For each of 9 crystals of three elements, the band gap and effective hole mass were calculated with optB88-vdW in SIESTA and entered in the table below. The structures used here come from an earlier relaxation carried out with rev-vdW-DF2.

| crystal | band gap (eV) | hole mass (mₑ) |
|---|---|---|
| Ge4Te3S (Pm) | 0.3 | 0.11 |
| Mo4Te7Se (P3m1) | 0.4 | 1.55 |
| Al2PN (P-6m2) | 0.4 | 1.30 |
| Mo2SeS3 (P2_1/m) | 0.8 | 0.86 |
| Ge4Se3S (Pmc2_1) | 0.8 | 0.37 |
| WMoS4 (P-6m2) | 0.9 | 0.73 |
| W3MoSe8 (Pmm2) | 1.0 | 0.91 |
| Sc2Ge2Se5 (P-3m1) | 1.0 | 0.59 |
| AlBN2 (Amm2) | 3.3 | 1.21 |

The band gap and the effective hole mass show no evident connection here. Of the crystals in the table, Mo4Te7Se has the largest effective hole mass, at 1.55 mₑ, and Ge4Te3S the smallest, at 0.11 mₑ. For the 3 crystals that contain germanium, the mean effective hole mass comes to 0.36 mₑ. The remaining crystals average 1.09 mₑ.